For 8 crystals that contain lanthanum, the table gives the net spin moments per atom as calculated with LDA in FLEUR. Before these calculations, the crystal structures had been relaxed with PBEsol. Mean atomic masses come from the formulas, not from the calculations.

```json
[
  {"crystal": "LaGdPd4", "structure": "F-43m", "net moment per atom (μB)": 1.16, "mean atomic mass (u)": 120.3},
  {"crystal": "LaCo2As2", "structure": "I4/mmm", "net moment per atom (μB)": 0.31, "mean atomic mass (u)": 81.3},
  {"crystal": "LaNi5", "structure": "P6/mmm", "net moment per atom (μB)": 0.00, "mean atomic mass (u)": 72.1},
  {"crystal": "LiLaVAs2", "structure": "Pmmm", "net moment per atom (μB)": 0.36, "mean atomic mass (u)": 69.3},
  {"crystal": "LaCo2P2", "structure": "I4/mmm", "net moment per atom (μB)": 0.11, "mean atomic mass (u)": 63.7},
  {"crystal": "Ba2LaRuO6", "structure": "R-3", "net moment per atom (μB)": 0.29, "mean atomic mass (u)": 61.1},
  {"crystal": "Sr2LaRuO6", "structure": "R-3", "net moment per atom (μB)": 0.30, "mean atomic mass (u)": 51.1},
  {"crystal": "LaFeO3", "structure": "cubic perovskite", "net moment per atom (μB)": 0.51, "mean atomic mass (u)": 48.6}
]
```

There is no clear link between mean atomic mass and net spin moment per atom here.